### Crystals that contain fluorine and their calculated density and volume per atom

Listed here are 10 crystals that contain fluorine with their density and volume per atom, calculated at the PBE level using VASP. The mean atomic mass in the table is not a result of the calculations but follows from the chemical formula.

| crystal | structure | mean atomic mass (u) | density (g/cm³) | volume per atom (Å³) |
|---|---|---|---|---|
| Al3Si2F | I4/mmm | 26.0 | 2.2 | 19.65 |
| Hf5F | P-43m | 151.9 | 10.4 | 24.32 |
| PbF2 | CdI2 type | 81.7 | 6.6 | 20.65 |
| PtF2 | Pn-3m | 77.7 | 6.7 | 19.15 |
| La3Y2F | P4/mmm | 102.3 | 5.6 | 30.12 |
| HoAuF4 | I4mm | 73.0 | 6.8 | 17.86 |
| HoGeF4 | Cmmm | 52.3 | 4.4 | 19.89 |
| LiZnF3 | P-6m2 | 25.9 | 3.2 | 13.24 |
| LaF2 | CdI2 type | 59.0 | 4.8 | 20.50 |
| Sc2B5F | P4/mmm | 20.4 | 2.9 | 11.78 |

Among these crystals, the density reaches its maximum of 10.4 g/cm³ for Hf5F and its minimum of 2.2 g/cm³ for Al3Si2F. Where one crystal has a higher density than another, its mean atomic mass is in most cases higher too. HoAuF4 does not fit this tendency: its density is higher than that of La3Y2F (6.8 g/cm³ against 5.6 g/cm³), yet its mean atomic mass is lower (73.0 u against 102.3 u). The lower density of La3Y2F despite its heavier atoms follows from the space they occupy: the volume per atom is 30.12 Å³ for La3Y2F and 17.86 Å³ for HoAuF4. Volumes calculated with PBE tend to be slightly larger than measured ones, so the densities come out slightly too low.